This section turns to 9 crystals that contain scandium, whose band gap and formation energy were computed with PBE as implemented in Quantum ESPRESSO 7.5 and are listed in the table that follows. The mean atomic mass requires no calculation, since it is fixed by the chemical formula alone.

| crystal | structure | band gap (eV) | formation energy (eV/atom) | mean atomic mass (u) |
|---|---|---|---|---|
| ScTl3F6 | Fm-3m | 3.2 | -2.67 | 77.2 |
| Sc2Cu3Ru3C2 | Pmmm | 0.0 | -0.08 | 60.8 |
| Rb2ScTa2O8 | P4/mmm | 0.0 | -2.30 | 54.3 |
| Sc2In3N5 | R-3m | 1.3 | -0.56 | 50.4 |
| LaScO3 | cubic perovskite | 2.9 | -3.31 | 46.4 |
| Sc4In3N7 | R3m | 0.8 | -0.95 | 44.5 |
| ScInO3 | R3c | 2.7 | -2.48 | 41.6 |
| Sc2PbB2O7 | R32 | 4.1 | -2.61 | 35.9 |
| NaScNb2O6 | P4/mmm | 0.0 | -2.40 | 35.0 |

The formation energy and the band gap tend to run in opposite directions here: a higher formation energy usually goes together with a smaller band gap. An exception can be seen in Sc2In3N5 compared with NaScNb2O6, since Sc2In3N5 has a higher formation energy (-0.56 eV/atom as opposed to -2.40 eV/atom) but a larger band gap (1.3 eV as opposed to 0.0 eV).